Table of electron affinity and band gap for films that contain gallium

Here are 8 films that contain gallium. The columns show electron affinity and band gap. These are calculated values. The method is HSE06@PBE, and the program is GPAW. The geometries were not relaxed in this step. They had been relaxed with PBE before.

```
crystal         crystal structure                    film  electron affinity (eV)  band gap (eV)
GaAlP2(11-20)                 R3m                   5.8 Å                     4.8          1.213
AlGaS3(100)                  C2/m                  22.7 Å                     4.3          2.420
GaBP2(11-20)                 P3m1                   3.5 Å                     4.0          1.975
Ga4As3P(010)                   Cm                  10.1 Å                     3.9          1.484
Al2GaInP4(010)                 Cm                   7.9 Å                     3.9          2.147
GaAlN2(11-20)                P3m1                   7.9 Å                     3.3          3.284
YAlGaN3(100)                 P2_1                   5.1 Å                     1.7          2.538
LuGa3O6(0001)                   –  9 Å, Lu at the surface                     1.2          3.211
```

The electron affinity tends to go against the band gap. Crystals whose band gap is larger mostly have an electron affinity that is smaller. An exception is AlGaS3(100) compared with Ga4As3P(010). Its band gap is larger: 2.420 eV versus 1.484 eV. Its electron affinity is larger: 4.3 eV versus 3.9 eV. Group the crystals by whether they contain phosphorus. The 4 that do average 1.705 eV in band gap. The others average 2.863 eV. GaAlN2(11-20) has the largest band gap in the table, at 3.284 eV. GaAlP2(11-20) has the smallest, at 1.213 eV.